This table collects calculated maximum atomic spin moment and mean nearest-neighbour distance for 8 sheets that contain vanadium. The method throughout is WC, and the program is SIESTA 5.4.2.

| crystal | max. spin moment of an atom (μB) | mean nearest-neighbour distance (Å) |
|---|---|---|
| VSe2 | 0.9 | 2.4974 |
| V2SnS6 | 1.0 | 2.4108 |
| TaVSe2S2 | 1.1 | 2.4389 |
| HfVSe2S2 | 1.2 | 2.4646 |
| V2Br3Cl3 | 2.0 | 2.4251 |
| V2Br3Cl2F | 2.0 | 2.2668 |
| V2Br3ClF2 | 2.0 | 2.2213 |
| V2Br3F3 | 2.0 | 2.1828 |

The maximum atomic spin moment and the mean nearest-neighbour distance tend to run in opposite directions here. Where the maximum atomic spin moment is larger, the mean nearest-neighbour distance is mostly smaller. Compare HfVSe2S2 with V2SnS6: the maximum atomic spin moment of HfVSe2S2 is larger (1.2 μB against 1.0 μB), while its mean nearest-neighbour distance is larger (2.4646 Å against 2.4108 Å). This runs against the tendency. A mean maximum atomic spin moment of 2.0 μB is found for the 4 crystals that contain bromine, against 1.1 μB for all other crystals in the table.